## Mercury-doped crystals: maximum gap near the Fermi level and distance to the site's neighbours

This entry gives maximum gap near the Fermi level and distance to the site's neighbours for 13 mercury-doped crystals. The values come from PBE calculations in Quantum ESPRESSO 7.5.

```
crystal	crystal structure	defect	max. gap near the Fermi level (eV)	mean distance to neighbours (Å)
Al5Ga2InN8	P-42m	Hg-doped, cell of 32 atoms	1.54	2.2156
GaN	zinc blende	Hg-doped, cell of 32 atoms	1.12	2.2347
YAgO2	P6_3/mmc	Hg-doped, +1.2% biaxial strain in the (0001) plane, cell of 32 atoms	1.37	2.2703
Ti2GaCuO6	R3	Hg-doped, cell of 40 atoms	1.11	2.3359
ScInO3	R32	Hg-doped, cell of 40 atoms	2.20	2.3538
AlIn3O6	R3	Hg-doped, cell of 40 atoms	1.20	2.3546
NaBiO3	R-3	Hg-doped, cell of 30 atoms	0.40	2.4578
ZnCd2S3	P3m1	Hg-doped, cell of 24 atoms	1.00	2.5672
Zn3CdS4	P-43m	Hg-doped, cell of 32 atoms	1.43	2.5687
ScAlCl6	R-3	Hg-doped, cell of 32 atoms	2.42	2.6258
NaLiNb2O6	R3	Hg-doped, cell of 40 atoms	2.08	2.6349
Cd2SeS	P3m1	Hg-doped, −2.4% biaxial strain in the (0001) plane, cell of 36 atoms	0.49	2.6380
Cu3AgO2	R-3m	Hg-doped, cell of 24 atoms	0.48	2.6887
```

Maximum gap near the Fermi level says little about distance to the site's neighbours in this set. No clear pattern shows. Maximum gap near the Fermi level ranges from 0.40 eV for Hg-doped NaBiO3 to 2.42 eV for Hg-doped ScAlCl6.